We now look at 6 crystals of space group I-42m that contain sulfur. Their lattice parameter c, band gap and mean nearest-neighbour distance, as given below, come from optB88-vdW calculations carried out in SIESTA. We should keep in mind that the mean atomic mass comes from the formula alone, not from the calculations.

```
crystal    mean atomic mass (u)   c (Å)  band gap (eV)  mean nearest-neighbour distance (Å)
Cu3SbS4                   55.08  10.950          0.000                                2.348
Cu2HgSnS4                 71.83  11.050          0.000                                2.393
Mg2InCuS4                 44.40  11.245          1.139                                2.404
NaMn2InS4                 46.99  11.158          1.395                                2.446
Mg2ScCuS4                 35.67  11.414          2.072                                2.404
Li3PS4                    22.50  10.119          2.621                                2.226
```

Crystals with a larger mean nearest-neighbour distance mostly have a larger lattice parameter c as well, although this is a tendency rather than a strict rule. An exception appears with NaMn2InS4 and Mg2ScCuS4. The lattice parameter c of NaMn2InS4 is smaller (11.158 Å, against 11.414 Å for Mg2ScCuS4), even though NaMn2InS4 has the larger mean nearest-neighbour distance (2.446 Å, against 2.404 Å). The largest lattice parameter c in the table belongs to Mg2ScCuS4 (11.414 Å). The smallest lattice parameter c belongs to Li3PS4 (10.119 Å).